**Computed change in volume per atom, distance to the site's neighbours and maximum gap near the Fermi level for point defects in crystals that contain tungsten**

We calculated the change in volume per atom, distance to the site's neighbours and maximum gap near the Fermi level of 10 point defects in crystals that contain tungsten with PBEsol in VASP. The table collects the results.

| crystal | crystal structure | defect | change in volume (%) | mean distance to neighbours (Å) | max. gap near the Fermi level (eV) |
|---|---|---|---|---|---|
| WMoO6 | P4mm | V-doped, cell of 32 atoms | −0.59 | 1.822 | 0.23 |
| W3MoO12 | Amm2 | F-doped, cell of 32 atoms | −0.22 | 2.008 | 0.43 |
| HfWO5 | Pmma | Nb-doped, cell of 28 atoms | 1.30 | 1.963 | 0.62 |
| WO3 | P-42_1m | 12.5% Bi | 2.71 | 2.041 | 1.33 |
| Lu6WO12 | R-3 | 4.17% S | 2.85 | 2.497 | 2.12 |
| Ba2ZnWO6 | Fm-3m | Mo-doped, cell of 40 atoms | −0.19 | 1.923 | 2.57 |
| Li2WSnO6 | R3 | Cd-doped, cell of 40 atoms | 3.24 | 2.146 | 2.59 |
| MgZnW2O8 | P2 | Mo-doped, cell of 24 atoms | −0.29 | 1.943 | 2.77 |
| BaWO4 | I4_1/a | S-doped, cell of 24 atoms | 4.33 | 2.188 | 3.32 |
| Li2WO4 | spinel | V-doped, cell of 28 atoms | −1.92 | 1.721 | 3.83 |

Of all entries, Lu6WO12 with 4.17% S has the largest distance to the site's neighbours and V-doped Li2WO4 the smallest distance to the site's neighbours, with 2.497 Å and 1.721 Å. In general, the change in volume per atom is larger for crystals whose distance to the site's neighbours is larger. Against this tendency, F-doped W3MoO12 has a larger distance to the site's neighbours than Nb-doped HfWO5 (2.008 Å and 1.963 Å) and still a smaller change in volume per atom (−0.22 % and 1.30 %).